The table below lists band gap, mean nearest-neighbour distance and ionisation energy for 11 films that contain oxygen, all calculated with HSE06 in the unnamed code.

```
crystal         crystal structure    film  band gap (eV)  mean nearest-neighbour distance (Å)  ionisation energy (eV)
Sr3SiO(001)                  Pnma  14.1 Å            0.4                               2.6402                     1.9
LaZnPO(101)                P4/nmm   3.6 Å            2.6                               2.2858                     4.3
Li2O(311)            antifluorite   9.7 Å            3.9                               1.8469                     5.1
Bi2SO2(001)                  Pnnm   5.7 Å            1.0                               2.2345                     5.4
Zn2GaNO2(100)              Cmc2_1  14.4 Å            2.8                               1.9145                     6.3
TeO2(100)                P4_12_12   9.7 Å            4.1                               1.8514                     6.4
Ca2SnO4(100)                 Pbam   8.6 Å            2.9                               2.1179                     6.5
ZnGeO3(10-11)                 R-3   4.1 Å            3.9                               1.8764                     7.4
NbGaO4(001)                  P2/c   9.9 Å            4.2                               1.8759                     8.0
SrTa2O6(11-20)              P-31m   7.9 Å            5.9                               1.9708                     8.5
ZnMoO4(001)                  P2/c   7.3 Å            3.8                               1.7980                     8.6
```

The largest band gap in the table belongs to SrTa2O6(11-20) (5.9 eV), the smallest to Sr3SiO(001) (0.4 eV). On the whole, the band gap follows the ionisation energy: a crystal with a higher ionisation energy usually has a larger band gap. Look at ZnMoO4(001) and TeO2(100) to see that the rule is not strict: ZnMoO4(001) has a higher ionisation energy (8.6 eV against 6.4 eV), but a smaller band gap (3.8 eV against 4.1 eV).